The table below lists the volume per atom, elastic constant C13 and elastic constant C11 of 11 crystals that contain magnesium, all calculated with PET-OMAD-S in UPET.

```
crystal     structure  volume per atom (Å³)  C13 (GPa)  C11 (GPa)
MgPbTeSe         P3m1                  34.4         18       42.4
MgZn4Te5          R3m                  29.0         27       76.2
Mg2CdBiCl3     P4/mmm                  25.2         23       78.5
MgHg2SeS2        P3m1                  25.5         39       78.8
Mg3HgS4         P-4m2                  23.2         50       84.6
Mg2Zn3SeS4        R3m                  21.2         41      104.5
Mg2SnS3         P-3m1                  19.5         46      116.5
Mg3Ag2P2S      P4/mmm                  17.6         58      119.4
MgReAs2           R3m                  23.3         43      121.5
Mg2HgPt      P6_3/mmc                  19.2         33      132.8
CaMg2SbN       P4/mmm                  18.3         26      137.2
```

As a rule, though not in every case, the crystals with a higher elastic constant C11 are those with a smaller volume per atom. MgReAs2 and Mg2Zn3SeS4 run against this tendency. Although the elastic constant C11 of MgReAs2 is higher, 121.5 GPa as against 104.5 GPa, its volume per atom (23.3 Å³) is larger than that of Mg2Zn3SeS4 (21.2 Å³). The mean volume per atom is 27.0 Å³ among the 3 crystals that contain selenium and 21.9 Å³ among those that do not. Of all the crystals listed, MgPbTeSe has the largest volume per atom (34.4 Å³) and Mg3Ag2P2S the smallest (17.6 Å³).